## Calculated values of net spin moment per atom outside the frozen 4f shells and formation energy for crystals that contain gallium

For 8 crystals that contain gallium, the table gives the net spin moment per atom outside the frozen 4f shells and formation energy as we calculate them with PBE, using VASP. The formula alone gives the mean atomic mass, so this column is not a calculated result.

```
crystal             net moment per atom, without frozen 4f (μB)  formation energy (eV/atom)  mean atomic mass (u)
Nd12Mn6Ga (Im-3)                                            0.5                       0.137                 112.1
NdAl2GaCo2 (Cmcm)                                           0.0                      -0.471                  64.3
Ho2Ga10Co (I4/mmm)                                          0.0                      -0.346                  83.5
NdGa4Co2 (Cmcm)                                             0.0                      -0.346                  77.3
Nd3Ga10Ni (Pmmm)                                            0.0                      -0.557                  84.9
PrGa2Co3 (P6/mmm)                                           0.1                      -0.313                  76.2
Ho2MnGa10 (I4/mmm)                                          0.2                      -0.275                  83.2
PrGa8Fe4 (I4/mmm)                                           0.5                      -0.267                  70.9
```

The formation energy is highest for Nd12Mn6Ga, at 0.137 eV/atom, and lowest for Nd3Ga10Ni, at -0.557 eV/atom. In most cases, a higher formation energy goes with a larger net spin moment per atom outside the frozen 4f shells.